### Comparing density and elastic constant C44 across crystals of two elements

For 9 crystals of two elements, the density and elastic constant C44 were calculated with MACE-MPA-0. The calculations were done in MACE 0.3.16. The table shows the results.

| crystal | structure | density (g/cm³) | C44 (GPa) |
|---|---|---|---|
| Ba5Si3 | I4/mcm | 4.324 | 14 |
| ZnTe | zinc blende | 5.365 | 29 |
| InSb | zinc blende | 5.438 | 25 |
| BSb | zinc blende | 5.910 | 74 |
| Fe4Co3 | R-3m | 8.088 | 23 |
| Cu7Mo6 | R-3m | 9.682 | 74 |
| Cu5Pt | P-3m1 | 11.029 | 48 |
| Pd8Mo | I4/mmm | 11.380 | 91 |
| Ta5Mo3 | P4/mmm | 14.421 | 50 |

The columns for elastic constant C44 and density show a trend. The density mostly increases as the elastic constant C44 increases. Comparing BSb and Cu5Pt shows an exception. The elastic constant C44 is higher for BSb (74 GPa) than for Cu5Pt (48 GPa). The density, however, is lower for BSb (5.910 g/cm³) than for Cu5Pt (11.029 g/cm³). ZnTe and Fe4Co3 also do not follow the tendency. Of the two, ZnTe has the higher elastic constant C44, 29 GPa compared with 23 GPa. Its density, however, is lower. It is 5.365 g/cm³ for ZnTe and 8.088 g/cm³ for Fe4Co3. Ta5Mo3 has a density of 14.421 g/cm³. This is the highest density in the table. Ba5Si3 has the lowest density, at 4.324 g/cm³. The mean density differs between two groups. It is 11.828 g/cm³ for the 3 crystals that contain molybdenum. It is 6.692 g/cm³ for the others.